# Results for crystals that contain nitrogen: static permittivity, elastic constant C12, transverse speed of sound and longitudinal speed of sound

All values in the table were calculated with r2SCAN using the unnamed plane-wave code. They cover the static permittivity, elastic constant C12, transverse speed of sound and longitudinal speed of sound of 10 crystals that contain nitrogen.

| crystal | structure | static relative permittivity | C12 (GPa) | transverse speed of sound (km/s) | longitudinal speed of sound (km/s) |
|---|---|---|---|---|---|
| Si3N4 | I-43d | 8.87 | 208.02 | 6.88 | 11.91 |
| GaN | rock salt | 52.19 | 181.35 | 4.68 | 7.88 |
| Hf2SN2 | P6_3/mmc | 20.00 | 164.66 | 2.84 | 5.40 |
| ScAlGa2N4 | P-42m | 10.37 | 152.65 | 4.16 | 7.88 |
| ScAl2In3N6 | P31m | 10.89 | 124.39 | 3.58 | 6.87 |
| ScInN2 | R-3m | 40.12 | 114.66 | 4.24 | 7.39 |
| Y2InN3 | P-3m1 | 40.25 | 105.51 | 3.84 | 6.75 |
| Mg2SiSnN4 | I-4 | 8.91 | 104.44 | 4.43 | 7.94 |
| Al5AsN4 | I-4 | 9.97 | 95.70 | 5.21 | 9.08 |
| AlGa2N3 | I-4m2 | 9.20 | 52.69 | 4.76 | 8.29 |

In the table, Si3N4 has the lowest static permittivity, 8.87, and GaN the highest, 52.19. Crystals with a higher longitudinal speed of sound tend to have a lower static permittivity.

The trend does not hold for GaN compared with Hf2SN2. With a longitudinal speed of sound of 7.88 km/s against 5.40 km/s, GaN still has the higher static permittivity, 52.19 against 20.00. Splitting the table into the 4 crystals that contain aluminium and the rest gives mean static permittivities of 10.11 and 28.39. ScAl2In3N6 and Y2InN3 have nearly the same longitudinal speed of sound (6.87 km/s and 6.75 km/s) but clearly different static permittivities (10.89 and 40.25).